## Data brief: volumes per atom of crystals that contain boron

The table lists the volumes per atom of 9 crystals that contain boron, calculated with PBE in VASP 6.6.1. No calculation was needed for the mean atomic mass, which followed from the formula.

| crystal | volume per atom (Å³) | mean atomic mass (u) |
|---|---|---|
| ScBSbP3 (P3m1) | 21.95 | 45.1 |
| Al3BAs4 (C2) | 21.07 | 48.9 |
| LaB (CsCl type) | 19.86 | 74.9 |
| InBSe2 (P-3m1) | 19.55 | 70.9 |
| BAs (I4_1md) | 17.18 | 42.9 |
| GaB3As4 (P3m1) | 16.09 | 50.2 |
| YbB (CsCl type) | 15.82 | 91.9 |
| In3B2H3 (Pm-3m) | 13.65 | 46.1 |
| Al3WB2 (Amm2) | 11.78 | 47.7 |

No clear relation between the mean atomic mass and the volume per atom appeared in this table. ScBSbP3 had the largest volume per atom, at 21.95 Å³, and Al3WB2 the smallest, at 11.78 Å³.